For 15 crystals that contain arsenic, the elastic constants C13 were calculated with PBEsol, using VASP, and are given below. The mean atomic mass was taken from the formula and was not calculated.

\begin{tabular}{lrr}
\hline
crystal & mean atomic mass (u) & C13 (GPa) \\
\hline
CoAs (NiAs type) & 66.93 & 123.0 \\
LiAsSe2 (R3m) & 59.95 & 20.8 \\
Al4SbAs3 (R3m) & 56.81 & 35.3 \\
GaIn5As3P3 (P3m1) & 80.13 & 32.7 \\
Ga2In2SbAs3 (R3m) & 89.45 & 30.9 \\
Al4SbAsP2 (P-42m) & 45.82 & 54.9 \\
AlAs (NiAs type) & 50.95 & 60.9 \\
GaTlAs2 (P4/mmm) & 105.99 & 48.3 \\
NaHgAs3O6 (R3) & 49.49 & 9.7 \\
Al5AsP4 (I-4) & 33.37 & 63.9 \\
BeAl2SiAs4 (I-42m) & 48.84 & 54.5 \\
AlGa3As2N2 (P-4m2) & 51.75 & 83.6 \\
K2Be2AsP (P-6m2) & 33.69 & 9.2 \\
Al2BiAs (P-4m2) & 84.47 & 41.6 \\
Al2GaSb2As (P3m1) & 73.69 & 30.8 \\
\hline
\end{tabular}

Within this table, no clear connection was found between the mean atomic mass of a crystal and its elastic constant C13. The calculated elastic constant C13 was highest for CoAs (123.0 GPa) and lowest for K2Be2AsP (9.2 GPa). For Al5AsP4 the mean atomic mass was 33.37 u and the elastic constant C13 63.9 GPa. For K2Be2AsP the mean atomic mass was almost the same, 33.69 u, while the elastic constant C13 was clearly different, 9.2 GPa. Not all of the crystals here are known to be makeable. Calculations of this kind did not decide this, and some exist only on paper.